# Computed formation energy, mean nearest-neighbour distance and maximum atomic spin moment for crystals of space group P4_2/mnm

Below are calculated values for 14 crystals of space group P4_2/mnm. The table gives the formation energy, mean nearest-neighbour distance and maximum atomic spin moment, computed with PBEsol in VASP 6.6.1. The mean atomic mass column is not computed. It is fixed by the chemical formula.

```
crystal	formation energy (eV/atom)	mean atomic mass (u)	mean nearest-neighbour distance (Å)	max. spin moment of an atom (μB)
Nb2MnO6	-2.49	37.4	1.99	4.22
Li2MnF6	-2.68	20.3	1.86	2.70
CoSb2O6	-1.37	44.3	2.01	2.58
Ta2CoO6	-2.43	57.4	1.99	2.55
Nb2CoO6	-2.31	37.9	1.99	2.52
CoP2O6	-1.58	24.1	1.75	2.51
VCr2O6	-2.17	27.9	1.88	2.21
Li2CrF6	-2.73	20.0	1.86	1.92
Nb2NiO6	-2.30	37.8	1.98	1.51
VO2	-2.47	27.6	1.91	1.02
Li2VF6	-2.94	19.9	1.88	0.96
Tl3Co	0.24	168.0	2.67	0.91
Ta2CuO6	-2.36	57.9	1.99	0.61
V2MoSe6	-0.48	74.6	2.38	0.31
```

In general, a larger mean nearest-neighbour distance goes with a higher mean atomic mass. Li2VF6 and CoP2O6 break the tendency. With 1.88 Å, Li2VF6 has a larger mean nearest-neighbour distance than CoP2O6, which has 1.75 Å. Yet the mean atomic mass of Li2VF6, 19.9 u, is lower than that of CoP2O6, 24.1 u.